The change in volume per atom and maximum gap near the Fermi level shown for these 9 point defects in crystals that contain selenium come from rev-vdW-DF2 calculations run in VASP.

| crystal | crystal structure | defect | change in volume (%) | max. gap near the Fermi level (eV) |
|---|---|---|---|---|
| Ge4TeSe2S | Pm | 6.25% Ga | -0.5 | 0.309 |
| Mo2TeSe2S | P3m1 | 12.5% Cl | -0.3 | 0.377 |
| W4Te2SeS5 | Cm | 12.5% Ta | 0.3 | 0.410 |
| MoSe2 | P6_3/mmc | 12.5% In | 2.8 | 0.422 |
| WMoSeS3 | R3m | Br-doped, −1.5% biaxial strain in the (0001) plane, cell of 24 atoms | 0.7 | 0.551 |
| Ge2SeS | P2_1/m | 12.5% Sb | 0.8 | 0.553 |
| Mo4Se7S | R3m | I-doped, cell of 24 atoms | 2.1 | 0.574 |
| Ge4Se3S | Pm | 12.5% Ga | -1.2 | 0.584 |
| WSeS | P-3m1 | P-doped, cell of 24 atoms | -1.4 | 0.680 |

The largest maximum gap near the Fermi level is found for P-doped WSeS and the smallest for Ge4TeSe2S with 6.25% Ga, with 0.680 eV and 0.309 eV. The change in volume per atom does not follow the maximum gap near the Fermi level in any clear way here. A near match in maximum gap near the Fermi level (0.574 eV for I-doped Mo4Se7S, 0.584 eV for Ge4Se3S with 12.5% Ga) comes with a clear gap in change in volume per atom (2.1 % against -1.2 %). Crystals that contain tellurium, 3 in number, average 0.365 eV in maximum gap near the Fermi level. The remaining ones average 0.561 eV.